# Films with (10-10) faces: maximum atomic spin moment and work function

The table lists the maximum atomic spin moment and work function of 10 films with (10-10) faces, as calculated with r2SCAN in the unnamed plane-wave code. The crystal structures were relaxed beforehand with PBEsol.

| crystal | crystal structure | film | max. spin moment of an atom (μB) | work function (eV) |
|---|---|---|---|---|
| Ni(10-10) | hcp | 16.9 Å | 0.90 | 4.77 |
| GdMgGa(10-10) | P-62m | 18.8 Å | 7.29 | 3.16 |
| FeSn(10-10) | P6/mmm | 7.5 Å | 2.63 | 4.25 |
| Hf2Mn5Pd3Ge5(10-10) | – | 10 Å, Hf at the surface | 3.73 | 3.79 |
| EuIn2Bi2(10-10) | P-3m1 | 13.9 Å | 6.92 | 4.05 |
| MnPdGe(10-10) | – | 10 Å, Pd at the surface | 3.92 | 4.45 |
| Co(10-10) | hcp | 12.8 Å | 2.02 | 4.76 |
| NiPd(10-10) | R-3m | 6.1 Å | 1.06 | 4.75 |
| Co2Rh(10-10) | P-3m1 | 8.9 Å | 2.13 | 4.78 |
| MnFe2(10-10) | P-3m1 | 6.8 Å | 3.61 | 4.04 |

The work function ranges from 3.16 eV for GdMgGa(10-10) to 4.78 eV for Co2Rh(10-10). Crystals with a larger work function tend to have a smaller maximum atomic spin moment. Against this trend, the maximum atomic spin moment of EuIn2Bi2(10-10) (6.92 μB) is larger than that of Hf2Mn5Pd3Ge5(10-10) (3.73 μB), even though the work function of EuIn2Bi2(10-10) (4.05 eV) is larger than that of Hf2Mn5Pd3Ge5(10-10) (3.79 eV). Although EuIn2Bi2(10-10) and MnFe2(10-10) have almost equal work functions, 4.05 eV and 4.04 eV, their maximum atomic spin moments are clearly different, at 6.92 μB and 3.61 μB.